Ionisation energy and minimum direct gap for a set of films with (001) faces

The table below gives the ionisation energy and minimum direct gap of 13 films with (001) faces, calculated with HSE06 in VASP 6.6.1. For the structures themselves, I relied on an earlier relaxation with PBE.

```
crystal        crystal structure                    film  ionisation energy (eV)  minimum direct gap (eV)
SiO2(001)                      –  8 Å, Si at the surface                    8.17                    4.288
LiCl(001)              rock salt                  12.9 Å                    8.06                    7.095
TiO2(001)                   C2/m                  19.0 Å                    7.94                    4.218
Mg2ZnO3(001)                Immm                  18.1 Å                    5.47                    2.890
MgO(001)               rock salt                   4.3 Å                    6.37                    4.684
ScAlO3(001)                 Pnma                   9.9 Å                    7.43                    5.155
Ge(001)                 P4_32_12         5.4 Å, H-capped                    5.57                    2.618
CsGaS2(001)                 C2/c                  11.1 Å                    5.94                    3.683
Si(001)                     C2/m        17.4 Å, H-capped                    5.21                    1.733
SnO2(001)                      –  8 Å, Sn at the surface                    7.68                    1.995
PbS(001)               rock salt                  15.0 Å                    4.78                    1.393
CdSbS2Cl(001)               Pnma                   6.4 Å                    6.25                    2.030
AlPO4(001)                  P2_1                   4.5 Å                    9.60                    7.311
```

- The minimum direct gap and the ionisation energy tend to rise together: crystals with a larger minimum direct gap mostly show a higher ionisation energy.
- For CsGaS2(001) and SnO2(001) the tendency is reversed. The minimum direct gap is 3.683 eV for CsGaS2(001) and 1.995 eV for SnO2(001), while the ionisation energy is 5.94 eV and 7.68 eV, so that the ionisation energy of CsGaS2(001) is lower despite its larger minimum direct gap.
- The 7 crystals that contain oxygen have a mean ionisation energy of 7.52 eV, the others one of 5.97 eV.
- The highest ionisation energy belongs to AlPO4(001) (9.60 eV), and the lowest ionisation energy to PbS(001) (4.78 eV).